The table holds density of states near the Fermi level, density, volume per atom and formation energy for 11 crystals that contain platinum. The values come from PBEsol calculations run in CP2K 2026.2.

| crystal | structure | DOS within 0.2 eV of the Fermi level (states/eV per atom) | density (g/cm³) | volume per atom (Å³) | formation energy (eV/atom) |
|---|---|---|---|---|---|
| Co3Pt | Cu3Au type | 1.145 | 13.05 | 11.8 | −0.053 |
| Nb4ZnPt | C2/m | 0.837 | 10.44 | 16.7 | −0.122 |
| Fe2NiPt | Pmmm | 0.625 | 12.33 | 12.3 | −0.154 |
| MnPtSiGe | P2_1 | 0.521 | 10.32 | 14.1 | −0.314 |
| PtIrW2 | Pmm2 | 0.457 | 21.09 | 14.9 | −0.327 |
| Sr2AgPt | R3m | 0.612 | 5.80 | 34.2 | −0.375 |
| Pd3PtSi4 | R3 | 0.372 | 9.07 | 14.3 | −0.437 |
| AlFePtRh | Pmmm | 0.736 | 11.61 | 13.6 | −0.564 |
| ZrPtGe2 | P4/nmm | 0.499 | 10.36 | 17.3 | −0.692 |
| AlCuPt2 | I4/mmm | 0.255 | 14.55 | 13.7 | −0.699 |
| TiPt3 | Cu3Au type | 0.418 | 17.69 | 14.9 | −0.905 |

On the whole, sorting by density of states near the Fermi level also sorts by formation energy, with some departures. AlFePtRh goes against this: its density of states near the Fermi level is higher than that of MnPtSiGe (0.736 states/eV per atom against 0.521 states/eV per atom), yet its formation energy is lower (−0.564 eV/atom against −0.314 eV/atom).